Calculated density, band gap and volume per atom of crystals of 5 elements

For 10 crystals of 5 elements, the table gives density, band gap and volume per atom. The values come from r2SCAN calculations run in VASP 6.6.1. Only the mean atomic mass is not calculated. It is fixed by the formula.

```
crystal	density (g/cm³)	mean atomic mass (u)	band gap (eV)	volume per atom (Å³)
KCaCO3F (P-6m2)	2.62	22.60	4.96	14.3
Rb2KAsClF5 (I4mm)	2.69	41.54	4.86	25.7
Mg3Zn2BeCd2S8 (Cmm2)	3.39	43.37	2.96	21.3
Mn2Cu4SiGeS8 (Pm)	4.00	45.08	0.93	18.7
LuAl2CNO (R-3m)	6.34	45.16	0.58	11.8
NaCaYCu2S4 (P-42m)	3.18	45.26	1.61	23.6
ZnAg2SiSO3 (Pc)	5.54	48.66	1.25	14.6
Ba2SrSn4PbO12 (I4/mmm)	7.42	61.82	1.88	13.8
Ni2PdPtSi2Ge2 (Pm)	9.10	77.54	0.00	14.1
Zn2SnPbSb2As2 (C2)	6.07	106.25	0.00	29.1
```

Averaged over the 3 crystals that contain silicon, the band gap is 0.73 eV. The remaining crystals average 2.41 eV. Crystals with a larger band gap mostly have a lower mean atomic mass.

Ba2SrSn4PbO12 and Mn2Cu4SiGeS8 go against this: Ba2SrSn4PbO12 has the larger band gap of the two (1.88 eV against 0.93 eV), yet its mean atomic mass is higher, 61.82 u against 45.08 u. The tendency also fails for ZnAg2SiSO3 and LuAl2CNO. Although ZnAg2SiSO3 has the larger band gap of the two (1.25 eV versus 0.58 eV), its mean atomic mass is higher: 48.66 u against 45.16 u.